**Maximum atomic spin moment, degree of spin polarisation near the Fermi level and volume per atom for a set of crystals that contain cobalt**

For 14 crystals that contain cobalt we tabulate the maximum atomic spin moment, degree of spin polarisation near the Fermi level and volume per atom. These are computed results, obtained with PBEsol using VASP. The mean atomic mass in the table is not a calculated result. It follows directly from the chemical formula.

| crystal | structure | max. spin moment of an atom (μB) | degree of spin polarisation (%) | volume per atom (Å³) | mean atomic mass (u) |
|---|---|---|---|---|---|
| CoNi3Pt4 | P4mm | 1.9 | 50 | 12.9 | 126.9 |
| MnAl2CoPt4 | R-3m | 3.7 | 53 | 14.0 | 118.5 |
| CoAgPdSn | Pm | 1.3 | 55 | 15.4 | 98.0 |
| CoCu4Ag3 | Pmm2 | 1.3 | 62 | 13.3 | 79.6 |
| Co2CuRu | C2/m | 1.2 | 11 | 11.4 | 70.6 |
| Co3Ni3Pd | R3 | 1.7 | 71 | 11.0 | 65.6 |
| MnGa2Co | P4/mmm | 2.4 | 16 | 12.1 | 63.3 |
| CoCu3 | P-6m2 | 1.5 | 47 | 11.1 | 62.4 |
| CrCo2Ge | Heusler | 2.1 | 98 | 11.3 | 60.6 |
| FeCoNi | Pmm2 | 2.6 | 56 | 10.7 | 57.8 |
| TiCo3 | I4/mmm | 1.1 | 57 | 11.3 | 56.2 |
| Mn2Fe5Co | Amm2 | 2.1 | 36 | 10.8 | 56.0 |
| Co5Si3Ge2 | P2/m | 0.5 | 13 | 11.1 | 52.4 |
| FeCoB2 | Pmc2_1 | 1.0 | 63 | 7.6 | 34.1 |

Of the crystals listed, CrCo2Ge has the highest degree of spin polarisation near the Fermi level (98 %) and Co2CuRu the lowest (11 %). Sorting the crystals by volume per atom does not bring any clear order to the degree of spin polarisation near the Fermi level. Although CoCu3 and CrCo2Ge are almost matched in volume per atom (11.1 Å³ versus 11.3 Å³), they are well apart in degree of spin polarisation near the Fermi level (47 % versus 98 %).